Mean nearest-neighbour distance and effective electron mass of crystals that contain selenium

The table holds calculated mean nearest-neighbour distance and effective electron mass of 14 crystals that contain selenium. Method: r2SCAN+D4. Program: VASP.

\begin{tabular}{lrr}
\hline
crystal & mean nearest-neighbour distance (Å) & electron mass (mₑ) \\
\hline
K2Se (antifluorite) & 3.3167 & 0.339 \\
In4TeSeS2 (P3m1) & 2.6390 & 0.132 \\
Ga4TeSeS2 (P3m1) & 2.4279 & 0.199 \\
Be4CdSe2S3 (R3m) & 2.1785 & 0.517 \\
In4Se3S (P3m1) & 2.6157 & 0.138 \\
Bi2Se3 (R-3m) & 2.8978 & 0.154 \\
Al4TeSeS2 (P3m1) & 2.4350 & 0.496 \\
Li2Se (antifluorite) & 2.5808 & 0.369 \\
Bi4SeS3Cl4 (Pm) & 2.7345 & 0.593 \\
Mg4CdSe2S3 (R3m) & 2.4781 & 0.260 \\
Si4Se7S (P3m1) & 2.4136 & 0.380 \\
Zn3Cd2TeSe4 (Imm2) & 2.5364 & 0.108 \\
Zn3CdTe2Se2 (Pm) & 2.5277 & 0.109 \\
Bi4Se3SCl4 (Pm) & 2.7884 & 0.393 \\
\hline
\end{tabular}

No clear link between the mean nearest-neighbour distance and the effective electron mass appears here. In the series Al4TeSeS2 0.496 mₑ, Ga4TeSeS2 0.199 mₑ, In4TeSeS2 0.132 mₑ, one element changes down its group. The effective electron mass falls at every step.